Change in volume per atom and distance to the site's neighbours for a set of point defects in crystals that contain nickel

Calculations with AM05 in VASP gave the change in volume per atom and distance to the site's neighbours of 7 point defects in crystals that contain nickel, which are listed here.

```json
[
  {"crystal": "CoNiSi4", "crystal structure": "R-3m", "defect": "6.25% Ge", "change in volume (%)": 0.98, "mean distance to neighbours (Å)": 2.34},
  {"crystal": "ZrNi2Si2", "crystal structure": "I4/mmm", "defect": "25% Ga", "change in volume (%)": 2.09, "mean distance to neighbours (Å)": 2.32},
  {"crystal": "Ni6Pt2Si7Ge", "crystal structure": "Pm", "defect": "16.7% Al", "change in volume (%)": 5.61, "mean distance to neighbours (Å)": 2.67},
  {"crystal": "Ni3Pb2S2", "crystal structure": "R-3m", "defect": "Zn-doped, cell of 28 atoms", "change in volume (%)": 1.87, "mean distance to neighbours (Å)": 2.25},
  {"crystal": "AlNi", "crystal structure": "CsCl type", "defect": "Ag-doped, cell of 32 atoms", "change in volume (%)": 2.08, "mean distance to neighbours (Å)": 2.58},
  {"crystal": "FeCo2Ni", "crystal structure": "P4/mmm", "defect": "25% Zn", "change in volume (%)": 0.76, "mean distance to neighbours (Å)": 2.48},
  {"crystal": "Fe5Ni4Pt", "crystal structure": "Pmmm", "defect": "25% Co", "change in volume (%)": 0.00, "mean distance to neighbours (Å)": 2.51}
]
```

The distance to the site's neighbours varies without clear dependence on the change in volume per atom in this table.